The density of states near the Fermi level and work function of 6 films that contain cobalt, calculated at the PBE level with GPAW, are listed in the table. All calculations were carried out on structures previously relaxed with PBEsol.

| crystal | crystal structure | film | DOS within 0.2 eV of the Fermi level (states/eV per atom) | work function (eV) |
|---|---|---|---|---|
| Al2CoCu(100) | Pmn2_1 | 8.2 Å | 0.4 | 4.571 |
| CoP(001) | Pnma | 13.7 Å | 0.4 | 4.806 |
| Al6Co5Cu5Sn4(110) | – | 10 Å, Sn at the surface | 0.5 | 4.057 |
| SrCo2Ge2(101) | I4/mmm | 11.2 Å | 0.6 | 4.241 |
| FeCo(11-20) | WC type | 3.6 Å | 1.0 | 3.285 |
| CoIr(001) | – | 9 Å, Ir at the surface | 1.7 | 5.135 |

The work functions are not ordered in any evident manner by the densities of states near the Fermi level.